### Elastic constant C33, Poisson's ratio and density of crystals of two elements

Below are the elastic constant C33, Poisson's ratio and density of 11 crystals of two elements. The calculations used PET-OMat-S as implemented in UPET 0.3.1.

```
crystal  structure  C33 (GPa)  Poisson's ratio  density (g/cm³)
ThAg2       P6/mmm      100.2             0.34           10.670
NiRu2        P-62m      449.8             0.30           11.205
Al2S3         R-3c      172.2             0.27            2.843
GeSe           R3m       35.3             0.25            5.264
Zr10Ge7      P-31m      191.9             0.26            7.056
LiMg7        P-6m2       62.3             0.24            1.659
NbSi2       P6_422      388.0             0.21            5.573
FeCo8       I4/mmm      236.2             0.29            8.873
Ag5Au4      I4/mmm      124.3             0.40           13.739
CoRh         P-3m1      403.0             0.27           10.591
MnNi2       I4/mmm      189.8             0.30            8.175
```

Of all entries, Ag5Au4 has the highest density (13.739 g/cm³) and LiMg7 the lowest density (1.659 g/cm³). Crystals with a higher density mostly have a higher Poisson's ratio as well.

The tendency does not hold for NbSi2 and Al2S3. Although NbSi2 has a higher density (5.573 g/cm³ against 2.843 g/cm³), its Poisson's ratio of 0.21 is lower than the 0.27 of Al2S3. Likewise, the Poisson's ratio of CoRh is lower than that of MnNi2 (0.27 against 0.30), even though CoRh has the higher density, 10.591 g/cm³ against 8.175 g/cm³.